Calculations with rVV10 in the unnamed code supply the bulk modulus, Young's modulus, elastic constant C13 and minimum optical phonon frequency of the 8 crystals of space group P3m1 gathered in the following table.

| crystal | bulk modulus (GPa) | Young's modulus (GPa) | C13 (GPa) | min. optical phonon at Γ (cm⁻¹) |
|---|---|---|---|---|
| HgGeS | 24 | 15.6 | 17.16 | 23.47 |
| SnBiBr | 30 | 12.3 | 20.33 | 45.76 |
| Zr2Te3Se | 33 | 35.5 | 15.05 | 10.46 |
| GeSnSeS3 | 37 | 50.5 | 16.68 | 27.81 |
| TiSnSe2S2 | 37 | 50.2 | 15.17 | 25.17 |
| Bi5PTe3Se3 | 39 | 56.1 | 26.97 | 17.47 |
| InGe2BiS5 | 42 | 41.0 | 26.07 | 17.17 |
| W4Te5S3 | 49 | 81.5 | 14.53 | 14.75 |

Of the crystals listed, W4Te5S3 has the highest bulk modulus, 49 GPa, and HgGeS the lowest, 24 GPa. In general, a higher bulk modulus goes together with a higher Young's modulus, though not in every case. One exception is InGe2BiS5: its bulk modulus is higher than that of GeSnSeS3 (42 GPa against 37 GPa), yet its Young's modulus, 41.0 GPa, is lower than that of GeSnSeS3, 50.5 GPa.